## Computed minimum direct gap and effective hole mass in crystals that contain titanium

I ran PW91 calculations in FLEUR for 6 crystals that contain titanium, and the table gives the resulting minimum direct gap and effective hole mass. The structures were not relaxed in these runs, as that had already been done with PBE.

```
crystal            structure  minimum direct gap (eV)  hole mass (mₑ)
HfTiO4               P-42_1m                      2.4            2.62
TiSiC2                   R3m                      1.4            1.41
Ti2Pt2SiGe               R3m                      1.2            0.69
Sr2TiO4               I4/mmm                      2.1            1.51
PbTiO3      cubic perovskite                      1.7            0.45
TiO2                P4_2/mnm                      1.8            3.39
```

The minimum direct gap ranged from 1.2 eV for Ti2Pt2SiGe up to 2.4 eV for HfTiO4. There was a general tendency for a larger minimum direct gap to go with a larger effective hole mass. HfTiO4 and TiO2 did not fit this. The minimum direct gap of HfTiO4 was larger (2.4 eV against 1.8 eV), but its effective hole mass was smaller, 2.62 mₑ against 3.39 mₑ.